How films with (11-20) faces compare in work function and density of states near the Fermi level

The work function and density of states near the Fermi level of 10 films with (11-20) faces fill the table below. None of these numbers is measured. SIESTA 5.4.2 computes them all with PBE. The atomic positions and cell shapes are relaxed beforehand with PBEsol.

| crystal | crystal structure | film | work function (eV) | DOS within 0.2 eV of the Fermi level (states/eV per atom) |
|---|---|---|---|---|
| SnPb(11-20) | R-3m | 8.5 Å | 3.49 | 0.37 |
| BaSi2(11-20) | P6/mmm | 8.2 Å | 2.79 | 0.38 |
| Al3Cu4(11-20) | R-3m | 5.4 Å | 3.98 | 0.41 |
| Al(11-20) | hcp | 11.4 Å | 3.82 | 0.45 |
| MoC(11-20) | WC type | 8.7 Å | 3.90 | 0.45 |
| PdPtTe2(11-20) | P-3m1 | 8.4 Å | 4.65 | 0.47 |
| CoPdO2(11-20) | R-3m | 8.4 Å | 4.48 | 0.52 |
| PdTeSe(11-20) | P3m1 | 7.8 Å | 4.67 | 0.53 |
| TiAl2Ni3(11-20) | P-3m1 | 4.1 Å | 4.30 | 0.70 |
| CoRh(11-20) | R-3m | 5.2 Å | 4.17 | 1.28 |

Crystals with a larger work function mostly have a higher density of states near the Fermi level as well. The trend does not hold for PdPtTe2(11-20) and CoRh(11-20). The work function of PdPtTe2(11-20) (4.65 eV) exceeds that of CoRh(11-20) (4.17 eV), while the density of states near the Fermi level of PdPtTe2(11-20) (0.47 states/eV per atom) is lower than the 1.28 states/eV per atom of CoRh(11-20). Between SnPb(11-20), at 0.37 states/eV per atom, and CoRh(11-20), at 1.28 states/eV per atom, lie the densities of states near the Fermi level of all the other crystals.